Calculated Young's modulus and mean nearest-neighbour distance of crystals that contain tin

Calculations with PET-OMat-S in UPET provided the Young's modulus and mean nearest-neighbour distance of the 7 crystals that contain tin in the table.

| crystal | Young's modulus (GPa) | mean nearest-neighbour distance (Å) |
|---|---|---|
| SnPb3S4 (Cmmm) | 68.3 | 2.9661 |
| La2MnSnO6 (C2/m) | 121.8 | 2.1470 |
| Si3Sn (Fmm2) | 83.9 | 2.4311 |
| Ge4SnPb (P3m1) | 62.4 | 2.6125 |
| CoAuSn8 (C222) | 54.7 | 2.7328 |
| Si4SnC (P2/c) | 139.7 | 2.0614 |
| GeSn5N8 (I-4) | 115.7 | 1.9944 |

With 2.9661 Å, the mean nearest-neighbour distance of SnPb3S4 is the largest in the set. With 1.9944 Å, that of GeSn5N8 is the smallest. In general, the mean nearest-neighbour distance is smaller where the Young's modulus is higher. An exception is SnPb3S4: its Young's modulus is higher than that of Ge4SnPb (68.3 GPa against 62.4 GPa), yet its mean nearest-neighbour distance is larger (2.9661 Å against 2.6125 Å).